**Point defects in crystals that contain oxygen, computed maximum shift of a host atom, defect formation energy and outward shift of the neighbours**

10 point defects in crystals that contain oxygen are listed below with their maximum shift of a host atom, defect formation energy and outward shift of the neighbours. All values were calculated with SevenNet-l3i5 in SevenNet 0.13.0.

```
crystal     crystal structure                                               defect  max. shift of a host atom (Å)  defect formation energy (eV)  mean outward shift of neighbours (Å)
Mg3Zn2CdO6               P3m1    Zn-on-Mg antisite (site 2 of 3), cell of 36 atoms                          0.020                         2.392                                 0.012
MgO                 rock salt                          O vacancy, cell of 31 atoms                          0.023                         6.949                                 0.023
ZnAlGaO4                  R3m                  Ga-on-Al antisite, cell of 28 atoms                          0.067                         2.439                                 0.062
Ti2N2O                 Cmc2_1                          O vacancy, cell of 29 atoms                          0.082                         5.716                                -0.007
Na2SeO                 P4/mmm                          O vacancy, cell of 31 atoms                          0.266                        -0.200                                 0.159
TiGeO4                  F-43m                  Ti-on-Ge antisite, cell of 24 atoms                          0.272                        -4.348                                 0.064
Y2TeO6                    R-3                          Y vacancy, cell of 35 atoms                          0.293                        13.133                                 0.195
TaNbO5                 P2_1/m            O vacancy (site 3 of 4), cell of 27 atoms                          0.333                         5.735                                 0.052
Mg4ZrTiO8                C2/m  O vacancy (next to 3 Mg and 1 Ti), cell of 27 atoms                          0.514                         6.112                                 0.222
SrCeO3                   P3m1            O vacancy (9-fold site), cell of 44 atoms                          0.806                         3.194                                -0.160
```

For the O vacancy in SrCeO3 the maximum shift of a host atom is 0.806 Å, the largest maximum shift of a host atom listed. For the Zn-on-Mg antisite in Mg3Zn2CdO6 it is 0.020 Å, the smallest maximum shift of a host atom listed. No clear relation between the maximum shift of a host atom and the outward shift of the neighbours is seen in this table. Conventions: neutral defects, energies relative to the pure elements for exchanged atoms.